The following values of electron affinity, minimum direct gap and ionisation energy were computed for 9 films with (100) faces that contain selenium. All calculations were performed with HSE06 in VASP. The geometries were taken from an earlier relaxation carried out with PBEsol.

| crystal | crystal structure | film | electron affinity (eV) | minimum direct gap (eV) | ionisation energy (eV) |
|---|---|---|---|---|---|
| ZrSe2(100) | P2_1/c | 6.4 Å | 4.9 | 0.6 | 5.38 |
| Cd2Hg3Te4Se(100) | Imm2 | 9.1 Å | 4.0 | 1.6 | 5.58 |
| Be4CdSe5(100) | I-4m2 | 7.4 Å | 3.2 | 2.8 | 5.70 |
| Cd3Te2Se(100) | I-4m2 | 9.0 Å | 3.7 | 2.1 | 5.84 |
| Mg5Zn10Te9Se6(100) | – | 11 Å, Se at the surface | 3.5 | 2.5 | 5.98 |
| ZnHgSe2(100) | – | 11 Å, Se at the surface | 4.3 | 1.7 | 6.04 |
| Mg3TeSeS(100) | Imm2 | 8.5 Å | 3.1 | 3.0 | 6.14 |
| CdCu2GeSe4(100) | I-42m | 14.3 Å | 4.7 | 1.5 | 6.16 |
| ZnCd2SeS2(100) | Imm2 | 6.1 Å | 3.6 | 2.9 | 6.45 |

As a rule, though not without exceptions, the minimum direct gap is smaller for those crystals whose electron affinity is larger. If ZnHgSe2(100) is compared with Cd2Hg3Te4Se(100), the tendency is seen to be reversed. The electron affinity of ZnHgSe2(100) (4.3 eV) is larger than that of Cd2Hg3Te4Se(100) (4.0 eV), whereas its minimum direct gap (1.7 eV) is larger than that of Cd2Hg3Te4Se(100) (1.6 eV). The largest minimum direct gap in the table is found for Mg3TeSeS(100), at 3.0 eV, and the smallest minimum direct gap for ZrSe2(100), at 0.6 eV.